### Table of elastic constant C13, elastic constant C12, Young's modulus and band gap for crystals that contain sulfur

This table collects the elastic constant C13, elastic constant C12, Young's modulus and band gap of 16 crystals that contain sulfur. The values come from r2SCAN calculations carried out in the unnamed plane-wave code.

| crystal | C13 (GPa) | C12 (GPa) | Young's modulus (GPa) | band gap (eV) |
|---|---|---|---|---|
| BaNbS3 (P6_3/mmc) | 22 | 35.1 | 34.32 | 0.0 |
| TiSF2 (P4/mmm) | 25 | 16.0 | 142.26 | 0.3 |
| CsCrS2 (R-3m) | 29 | 28.8 | 90.06 | 1.7 |
| Cd5HgSe3S3 (P3m1) | 40 | 44.3 | 43.15 | 0.6 |
| Mg5ZnS6 (P4/mmm) | 48 | 38.0 | 138.09 | 1.8 |
| TaSN (P4/nmm) | 143 | 190.9 | 211.77 | 0.4 |
| ZrHfS4 (I-4m2) | 30 | 43.4 | 86.25 | 0.8 |
| Cd6Se5S (R3) | 38 | 45.1 | 41.55 | 1.2 |
| Mg6Se5S (R3) | 36 | 42.3 | 48.03 | 3.4 |
| Zn2CdS3 (P6_3mc) | 46 | 52.4 | 70.58 | 2.0 |
| HfSF2 (P4/mmm) | 14 | 11.6 | 126.17 | 1.9 |
| TiZnCu2S4 (I-42m) | 72 | 77.9 | 65.19 | 0.8 |
| NbPbS2 (P6_3/mmc) | 22 | 51.1 | 76.11 | 0.0 |
| Na2S (P6_3/mmc) | 15 | 49.4 | 29.83 | 2.5 |
| BaTaS3 (P6_3/mmc) | 22 | 35.6 | 34.32 | 0.0 |
| Cd3SeS2 (P-3m1) | 54 | 53.5 | 95.31 | 0.3 |

At the two ends of the range in elastic constant C12 stand TaSN, with 190.9 GPa, and HfSF2, with 11.6 GPa. Crystals with a higher elastic constant C12 tend to have a higher elastic constant C13 as well. The trend does not hold for NbPbS2 against Mg5ZnS6. Although NbPbS2 has a higher elastic constant C12, 51.1 GPa compared with 38.0 GPa, its elastic constant C13 of 22 GPa is lower than the 48 GPa of Mg5ZnS6. Likewise, the elastic constant C12 of Na2S is higher than that of CsCrS2 (49.4 GPa against 28.8 GPa), but its elastic constant C13, at 15 GPa, is lower than that of CsCrS2 (29 GPa).